The table lists 8 point defects in crystals that contain tin. For each crystal it gives the change in volume per atom and distance to the site's neighbours. All values were calculated with PET-OMat-S+D3(BJ) in UPET.

| crystal | crystal structure | defect | change in volume (%) | mean distance to neighbours (Å) |
|---|---|---|---|---|
| SnPbI4 | R-3m | 6.25% Te | -2.1 | 3.100 |
| ZrSnSe3S | P3m1 | 8.33% Sb, +2.4% biaxial strain in the (0001) plane | -1.4 | 2.987 |
| ThPdSn | half-Heusler | 25% As | -2.1 | 2.903 |
| Hf2AgIrSn2 | R3m | V-doped, cell of 24 atoms | -1.1 | 2.697 |
| ZrHfSnS6 | P3m1 | Se-doped, cell of 36 atoms | 0.8 | 2.678 |
| Cu2SnS3 | Cc | 5.56% P | -0.1 | 2.354 |
| SnPbO2 | P4/nmm | 25% N, +1.6% biaxial strain in the (001) plane | -0.1 | 2.316 |
| SnO2 | P4_2/mnm | Ag-doped, cell of 24 atoms | 0.2 | 2.098 |

Compare V-doped Hf2AgIrSn2 with Se-doped ZrHfSnS6. Their distances to the site's neighbours are close, 2.697 Å and 2.678 Å. Their changes in volume per atom are not, -1.1 % and 0.8 %. Crystals with a larger distance to the site's neighbours mostly have a smaller change in volume per atom. This is a tendency, not a strict rule. Compare Se-doped ZrHfSnS6 with SnPbO2 with 25% N. The distance to the site's neighbours is larger for Se-doped ZrHfSnS6, at 2.678 Å against 2.316 Å. The change in volume per atom of Se-doped ZrHfSnS6, 0.8 %, is nevertheless larger than that of SnPbO2 with 25% N, -0.1 %.